For 12 crystals of three elements, the table gives the formation energy, minimum direct gap and density as PBE calculations in VASP yield them.

| crystal | structure | formation energy (eV/atom) | minimum direct gap (eV) | density (g/cm³) |
|---|---|---|---|---|
| LuGaO3 | I4/mcm | -2.5579 | 3.653 | 8.87 |
| AlH3Se3 | P2_12_12_1 | -0.2300 | 1.707 | 3.65 |
| In2CdSe4 | I-42m | -0.5767 | 0.752 | 5.18 |
| La2CrO6 | I-42m | -2.8249 | 2.487 | 4.90 |
| BaAg2Se2 | P-3m1 | -0.8772 | 0.536 | 6.21 |
| Al6P5N | C222 | -0.6531 | 1.215 | 2.45 |
| Al2CoO4 | spinel | -2.3812 | 1.148 | 4.32 |
| Si14GeSn | P-42m | 0.0432 | 0.331 | 2.83 |
| CsKCl2 | Cmcm | -1.9392 | 4.463 | 2.68 |
| AlPO4 | P2_1 | -2.6709 | 5.496 | 2.08 |
| B3PN2 | I-4m2 | -0.4961 | 1.643 | 3.28 |
| YAlO3 | R-3 | -3.1857 | 4.845 | 4.72 |

As a rule, the crystals with the larger minimum direct gap show the lower formation energy. Compare AlH3Se3 with BaAg2Se2: the minimum direct gap of AlH3Se3, 1.707 eV, exceeds that of BaAg2Se2, 0.536 eV, yet the formation energy of AlH3Se3, -0.2300 eV/atom, is higher than the -0.8772 eV/atom of BaAg2Se2. YAlO3 has the lowest formation energy of the set and Si14GeSn the highest, with -3.1857 eV/atom and 0.0432 eV/atom. Of the crystals in the table, 5 contain oxygen. Their mean formation energy is -2.7241 eV/atom, against -0.6756 eV/atom for the remainder.